**Outward shift of the neighbours and maximum shift of a host atom of silicon vacancies**

The table lists the outward shift of the neighbours and maximum shift of a host atom of 9 silicon vacancies, calculated with PBEsol in GPAW 26.7.0.

<table>
<tr><th>crystal</th><th>crystal structure</th><th>defect</th><th>mean outward shift of neighbours (Å)</th><th>max. shift of a host atom (Å)</th></tr>
<tr><td>Si2Ge3</td><td>R3m</td><td>Si vacancy (site 2 of 4), cell of 29 atoms</td><td>-0.3</td><td>0.34</td></tr>
<tr><td>SiGe7</td><td>Amm2</td><td>Si vacancy, cell of 31 atoms</td><td>-0.4</td><td>0.38</td></tr>
<tr><td>SiGe</td><td>C2/c</td><td>Si vacancy, cell of 31 atoms</td><td>-0.3</td><td>0.41</td></tr>
<tr><td>SiGeO4</td><td>P1</td><td>Si vacancy (site 2 of 2), cell of 23 atoms</td><td>-0.3</td><td>0.38</td></tr>
<tr><td>Ta2Si</td><td>I4/mcm</td><td>Si vacancy, cell of 23 atoms</td><td>-0.1</td><td>0.07</td></tr>
<tr><td>Si3Ge</td><td>Imm2</td><td>Si vacancy (next to 1 Ge and 3 Si), +1% biaxial strain in the (010) plane, cell of 31 atoms</td><td>0.2</td><td>0.86</td></tr>
<tr><td>SiO2</td><td>P4_12_12</td><td>Si vacancy, cell of 23 atoms</td><td>-0.2</td><td>0.57</td></tr>
<tr><td>CoSi</td><td>P2_13</td><td>Si vacancy, cell of 31 atoms</td><td>0.0</td><td>0.09</td></tr>
<tr><td>Si3GeC2</td><td>C222</td><td>Si vacancy (next to 3 C and 1 Ge), cell of 23 atoms</td><td>-0.4</td><td>1.89</td></tr>
</table>

The Si vacancy in Si3GeC2 has the largest maximum shift of a host atom (1.89 Å) and the Si vacancy in Ta2Si the smallest (0.07 Å). No clear relation between the maximum shift of a host atom and the outward shift of the neighbours can be seen in this table.